Calculated bulk modulus, maximum zone-centre phonon frequency without LO shift and lattice parameter a for crystals with the antifluorite structure

The table lists the bulk modulus, maximum zone-centre phonon frequency without LO shift and lattice parameter a of 7 crystals with the antifluorite structure, calculated with r2SCAN in VASP.

```
crystal	bulk modulus (GPa)	max. phonon at Γ, no LO shift (cm⁻¹)	a (Å)
Be2C	203.8	706.0	4.328
Al2Ir	153.5	327.4	5.851
Pd2Si	175.5	317.6	5.691
Al2Pt	143.2	298.4	5.901
K2O	32.6	219.2	6.372
Ga2Pt	135.9	166.0	5.936
In2Pt	107.8	137.1	6.411
```

In this set, the lattice parameter a is largest for In2Pt (6.411 Å) and smallest for Be2C (4.328 Å). Crystals with a higher bulk modulus tend to have a smaller lattice parameter a. In2Pt runs against this trend: its bulk modulus is higher than that of K2O (107.8 GPa against 32.6 GPa), yet its lattice parameter a, at 6.411 Å, is larger than the 6.372 Å of K2O. Down the group, the lattice parameter a rises at every step: Al2Pt 5.901 Å, Ga2Pt 5.936 Å, In2Pt 6.411 Å.